Here we turn to 7 point defects in crystals that contain fluorine, whose gap between filled and empty levels, outward shift of the neighbours and maximum shift of a host atom were calculated with PBEsol. All calculations were made in Quantum ESPRESSO, and the table below sets out the results.

| crystal | crystal structure | defect | gap between filled and empty levels (eV) | mean outward shift of neighbours (Å) | max. shift of a host atom (Å) |
|---|---|---|---|---|---|
| CsKH2F4 | I422 | Cs-on-K antisite, −1.5% biaxial strain in the (001) plane, cell of 32 atoms | 6.639 | 0.19 | 0.21 |
| Rb4TiPtF12 | P-3m1 | F vacancy (5-fold site), cell of 35 atoms | 0.945 | 0.13 | 0.32 |
| PbF2 | R-3m | Pb vacancy, −3% biaxial strain in the (111) plane, cell of 23 atoms | 0.882 | 0.39 | 0.41 |
| BaAlBO3F2 | P-62c | Al vacancy, cell of 47 atoms | 0.203 | 0.25 | 0.26 |
| Cs2SiF6 | Fm-3m | Cs vacancy, cell of 35 atoms | 0.000 | 0.09 | 0.09 |
| LiF | rock salt | Li vacancy, cell of 31 atoms | 0.000 | 0.09 | 0.09 |
| Sr2AsF | P4/mmm | As vacancy, −3% biaxial strain in the (001) plane, cell of 31 atoms | 0.000 | 0.07 | 0.07 |

A larger maximum shift of a host atom mostly goes together with a larger gap between filled and empty levels in this table, although some crystals depart from this. Exceptions exist, and the Pb vacancy in PbF2 and the Cs-on-K antisite in CsKH2F4 provide one. Although the Pb vacancy in PbF2 has the larger maximum shift of a host atom of the two, 0.41 Å against 0.21 Å, its gap between filled and empty levels of 0.882 eV is smaller than that of the Cs-on-K antisite in CsKH2F4, 6.639 eV.